### Calculation of volume per atom and density for crystals that contain zirconium

In the table, calculated values of the volume per atom and density are given for 15 crystals that contain zirconium. The calculations were performed with UPET at the PET-OMat-S+D3(BJ) level. The column for the mean atomic mass is given by the formula and does not depend on the calculations.

```
crystal            structure  volume per atom (Å³)  density (g/cm³)  mean atomic mass (u)
Zr3SiO8                P-43m                10.625             5.60                  35.8
ZrZnN2                  P3m1                12.222             6.27                  46.2
ZrTiO4                 I-4m2                12.932             4.35                  33.8
PbZrO3                  Pnma                14.161             8.12                  69.3
Zr3SnO8                   Cm                14.799             4.87                  43.4
BaZrO3      cubic perovskite                14.930             6.15                  55.3
Zr2HfS6                P-3m1                18.348             5.56                  61.5
ZrHfS4                 P-4m2                20.151             5.47                  66.3
ZrSiTe                P4/nmm                20.261             6.75                  82.3
CaZrS3                  Pnma                20.936             3.61                  45.5
Zr2HfSnS8                 Cm                22.070             4.62                  61.3
ZrSn4Se2S8              P3m1                23.093             4.70                  65.4
ZrSnSe2S2                 Pm                23.884             5.01                  72.0
ZrHf2Se6               P-3m1                24.300             7.00                 102.4
ZrTe5                   Cmcm                31.990             6.31                 121.5
```

- Where the mean atomic mass is higher, the volume per atom is mostly larger too.
- Not every pair fits. For PbZrO3 the mean atomic mass is 69.3 u and the volume per atom is 14.161 Å³. For CaZrS3 they are 45.5 u and 20.936 Å³. The volume per atom of PbZrO3 is smaller, although its mean atomic mass is higher.
- For the 5 entries that contain oxygen, the volume per atom averages 13.489 Å³. The remaining entries average 21.726 Å³.
- Of all entries, ZrTe5 has the largest volume per atom and Zr3SiO8 the smallest, with 31.990 Å³ and 10.625 Å³ respectively.